Computed density of states near the Fermi level, density and mean nearest-neighbour distance for crystals that contain carbon

This table collects the density of states near the Fermi level, density and mean nearest-neighbour distance of 11 crystals that contain carbon. Each value was calculated in VASP with mBEEF.

| crystal | structure | DOS within 0.2 eV of the Fermi level (states/eV per atom) | density (g/cm³) | mean nearest-neighbour distance (Å) |
|---|---|---|---|---|
| Mo2C | CdI2 type | 0.45 | 9.183 | 2.10 |
| TaNb4C2N3 | P-6m2 | 0.41 | 9.408 | 2.21 |
| HfNbWC3 | P3m1 | 0.33 | 12.303 | 2.21 |
| W2C | Pnnm | 0.48 | 17.290 | 2.10 |
| Nb4WC2N3 | P-6m2 | 0.34 | 9.638 | 2.20 |
| Nb2C | Pnnm | 0.42 | 7.977 | 2.16 |
| Zr2VC3 | P-3m1 | 0.38 | 6.477 | 2.24 |
| MoC | WC type | 0.20 | 8.791 | 2.18 |
| Mn2C | I4/mcm | 0.86 | 7.569 | 2.12 |
| TaC | zinc blende | 0.33 | 11.666 | 2.07 |
| Mo3C2 | P4/mbm | 0.60 | 9.584 | 2.24 |

Knowing the density of a crystal in this table gives no clear indication of its density of states near the Fermi level. The highest density of states near the Fermi level in the table belongs to Mn2C (0.86 states/eV per atom), the lowest to MoC (0.20 states/eV per atom).